**Crystals that contain titanium, computed minimum direct gap, density and mean nearest-neighbour distance**

8 crystals that contain titanium are listed below with their minimum direct gap, density and mean nearest-neighbour distance. All values were calculated with PBEsol+U in the unnamed code.

| crystal | minimum direct gap (eV) | density (g/cm³) | mean nearest-neighbour distance (Å) |
|---|---|---|---|
| HfTiPb2O6 (P4mm) | 2.772 | 9.1 | 2.047 |
| ZrTiPb2O6 (Pmm2) | 2.709 | 7.9 | 2.039 |
| ZrHfTi2O8 (C222) | 2.708 | 5.3 | 1.985 |
| HfTiO4 (P-4m2) | 2.752 | 7.8 | 1.985 |
| HfTiO4 (P2_1/c) | 2.472 | 7.0 | 1.976 |
| TiO2 (P4_2/mnm) | 2.318 | 4.2 | 1.955 |
| TiO2 (rutile) | 2.318 | 4.2 | 1.955 |
| ZrTi3O8 (C222) | 2.579 | 4.1 | 1.946 |

- A larger mean nearest-neighbour distance mostly goes with a higher density in this table.
- Compare ZrHfTi2O8 and HfTiO4 (P2_1/c): mean nearest-neighbour distance 1.985 Å against 1.976 Å, density 5.3 g/cm³ against 7.0 g/cm³. Despite the larger mean nearest-neighbour distance, ZrHfTi2O8 has the lower density.
- Of the listed crystals, 4 contain hafnium. Their mean density is 7.3 g/cm³, against 5.1 g/cm³ for the remainder.
- HfTiPb2O6 has the highest density in the table (9.1 g/cm³), and ZrTi3O8 has the lowest density (4.1 g/cm³).